### Minimum direct gap, formation energy, mean nearest-neighbour distance and effective electron mass for a set of crystals that contain indium

Here are 14 crystals that contain indium with their minimum direct gap, formation energy, mean nearest-neighbour distance and effective electron mass, all calculated with r2SCAN in VASP 6.6.1.

```
crystal        structure  minimum direct gap (eV)  formation energy (eV/atom)  mean nearest-neighbour distance (Å)  electron mass (mₑ)
Al2GaInP4             Cm                     2.11                      -0.580                                2.380                0.34
Y2AlIn3N6             Cm                     1.02                      -0.780                                2.182                0.12
Sr2InPO6          P4/mmm                     2.49                      -2.356                                2.014                0.32
YScIn2N4              Cm                     1.72                      -1.006                                2.296                0.18
Al3InSb2As2        P-4m2                     1.31                      -0.362                                2.579                0.12
Ca2TaInO6           I4/m                     4.59                      -2.943                                2.088                0.70
GaInTeS2            Imm2                     2.22                      -0.675                                2.413                0.25
ScInCu2S4         P222_1                     1.23                      -0.997                                2.350                0.33
NaInS2             I-42d                     2.54                      -1.076                                2.545                0.30
YScInN3               Cm                     1.73                      -1.351                                2.291                0.39
GaIn4AsP4            R3m                     0.49                      -0.370                                2.507                0.08
YInCd2O5        P6_3/mmc                     1.44                      -2.119                                2.173                0.26
Al2GaInSbAsP2         Cm                     0.34                      -0.395                                2.467                0.18
Al2GaInSb4            Cm                     0.74                      -0.237                                2.682                0.07
```

Ca2TaInO6 has the lowest formation energy, -2.943 eV/atom, and Al2GaInSb4 the highest, -0.237 eV/atom. As a rule, though not a strict one, a crystal with a larger mean nearest-neighbour distance also has a higher formation energy.

NaInS2 and Al2GaInP4 go against this: NaInS2 has the larger mean nearest-neighbour distance (2.545 Å against 2.380 Å), yet its formation energy is lower, -1.076 eV/atom against -0.580 eV/atom. Another exception comes from YScIn2N4 and Y2AlIn3N6. The mean nearest-neighbour distance of YScIn2N4 is larger, at 2.296 Å compared with 2.182 Å for Y2AlIn3N6, but YScIn2N4 still shows a formation energy of -1.006 eV/atom, which is lower than the -0.780 eV/atom of Y2AlIn3N6. The mean formation energy is -2.473 eV/atom among the crystals that contain oxygen (there are 3) and -0.712 eV/atom among the others. Y2AlIn3N6 and YInCd2O5 have nearly the same mean nearest-neighbour distance, 2.182 Å and 2.173 Å, but their formation energy differs clearly: -0.780 eV/atom against -2.119 eV/atom. These calculations do not show whether all of these crystals can be made, and some of them exist only on paper.